The values in the following table are the density and volume per atom of 11 crystals that contain carbon. I obtained them from PBE calculations carried out in VASP. Unlike the other columns, the mean atomic mass comes from the formula and not from any calculation.

```
crystal,structure,density (g/cm³),mean atomic mass (u),volume per atom (Å³)
Sn3C2,P6/mmm,6.10,76.03,20.7
Nb4C,F-43m,6.20,76.73,20.6
TaC3,ReO3 type,4.84,54.25,18.6
Y4C3,Pm-3m,5.00,55.95,18.6
Hf4C,I4/m,13.18,145.19,18.3
Cd3C,Cu3Au type,7.96,87.31,18.2
P4C,I-4,2.67,27.18,16.9
VCrC2,P6/mmm,3.67,31.74,14.4
Pt2C,P4_2/mnm,16.61,134.06,13.4
WC,P6_3/mmc,15.34,97.93,10.6
HfC5,R-3m,7.00,39.76,9.4
```

The density ranges from 2.67 g/cm³ for P4C to 16.61 g/cm³ for Pt2C. I see a general tendency for the mean atomic mass to be higher in crystals whose density is higher. Compare HfC5 and Sn3C2. Although the density of HfC5 (7.00 g/cm³) is higher than that of Sn3C2 (6.10 g/cm³), the mean atomic mass of HfC5 (39.76 u) is lower than that of Sn3C2 (76.03 u). The lower density of Sn3C2 comes from its larger volume per atom, 20.7 Å³ compared with 9.4 Å³ for HfC5, which outweighs the heavier atoms.

PBE usually gives volumes slightly larger than measured, and so densities slightly too low.